Calculated substitution energy, density of states near the Fermi level and change in volume per atom of gold-doped crystals

For 10 gold-doped crystals, I calculated the substitution energy, density of states near the Fermi level and change in volume per atom with r2SCAN as implemented in the unnamed code. The results are collected in the following table.

```
crystal   crystal structure                                                                defect  substitution energy (eV)  DOS within 0.4 eV of the Fermi level (states/eV per atom)  change in volume (%)
Pt2Ge                 P-62m                                            Au-doped, cell of 27 atoms                     0.462                                                        0.2                   0.6
Cu4Pd                  C2/m                                            Au-doped, cell of 30 atoms                     0.271                                                        0.3                   0.8
Al4CoNi3             P4/mmm                                            Au-doped, cell of 64 atoms                     1.044                                                        0.4                   1.3
In                   I4/mmm                                            Au-doped, cell of 32 atoms                    -0.052                                                        0.4                  -1.2
Al3Co                P4/mmm                                            Au-doped, cell of 32 atoms                     0.866                                                        0.4                   1.9
AlNi                   R-3m  Au-doped, +1.6% biaxial strain in the (0001) plane, cell of 32 atoms                     0.220                                                        0.4                   1.1
MnNi              CsCl type                                            Au-doped, cell of 32 atoms                     0.707                                                        0.5                   2.3
Ni9Sn2Sb             P4/mmm                                            Au-doped, cell of 48 atoms                     0.884                                                        0.6                   1.4
InNi3            Cu3Au type                                            Au-doped, cell of 32 atoms                     0.067                                                        0.7                   1.9
Ni4W                   I4/m                                            Au-doped, cell of 30 atoms                     0.797                                                        0.9                   2.1
```

In general, the change in volume per atom is larger where the density of states near the Fermi level is higher, though not in every case. The tendency does not hold for Au-doped In and Au-doped Cu4Pd. The density of states near the Fermi level of Au-doped In is higher (0.4 states/eV per atom, against 0.3 states/eV per atom for Au-doped Cu4Pd). Its change in volume per atom is smaller (-1.2 %, against 0.8 %). Another exception concerns Au-doped InNi3 and Au-doped MnNi. Although the density of states near the Fermi level of Au-doped InNi3 is higher (0.7 states/eV per atom compared with 0.5 states/eV per atom), its change in volume per atom (1.9 %) is smaller than that of Au-doped MnNi (2.3 %). I find a mean density of states near the Fermi level of 0.6 states/eV per atom for the 6 crystals that contain nickel, and 0.3 states/eV per atom for the rest. Defect energies refer to neutral defects, with atoms exchanged with the pure elements.